Below are change in volume per atom and substitution energy of 10 germanium-doped crystals that contain aluminium, calculated with SevenNet-0 using SevenNet.

| crystal | crystal structure | defect | change in volume (%) | substitution energy (eV) |
|---|---|---|---|---|
| InAlSb2 | R3m | Ge-doped, −1% biaxial strain in the (0001) plane, cell of 28 atoms | −0.497 | 0.4 |
| SrAl2GaAs | P3m1 | Ge-doped, cell of 30 atoms | −0.412 | −0.3 |
| AlGa8Ni6 | R-3 | Ge-doped, cell of 30 atoms | 0.009 | 0.2 |
| Al2Ru | P4/mmm | Ge-doped, cell of 24 atoms | 0.085 | 0.2 |
| Al | fcc | Ge-doped, cell of 36 atoms | 0.486 | 0.2 |
| Al3Ga | Cmmm | Ge-doped, cell of 32 atoms | 0.578 | 0.3 |
| Al2PbO4 | Ama2 | Ge-doped, cell of 42 atoms | 0.667 | 3.8 |
| AlInAsP | P3m1 | Ge-doped, cell of 36 atoms | 0.719 | 1.0 |
| LaAlO3 | R-3c | Ge-doped, cell of 40 atoms | 0.854 | 4.7 |
| GaAlN2 | Pmc2_1 | Ge-doped, cell of 32 atoms | 1.238 | 2.8 |

The largest change in volume per atom belongs to Ge-doped GaAlN2 (1.238 %) and the smallest to Ge-doped InAlSb2 (−0.497 %). Where the substitution energy is higher, the change in volume per atom is mostly larger as well. Compare Ge-doped InAlSb2 and Ge-doped Al2Ru: the substitution energy of Ge-doped InAlSb2 is higher (0.4 eV against 0.2 eV), while its change in volume per atom is smaller (−0.497 % against 0.085 %).

Defect energies here are for neutral defects, with atoms exchanged with the pure elements.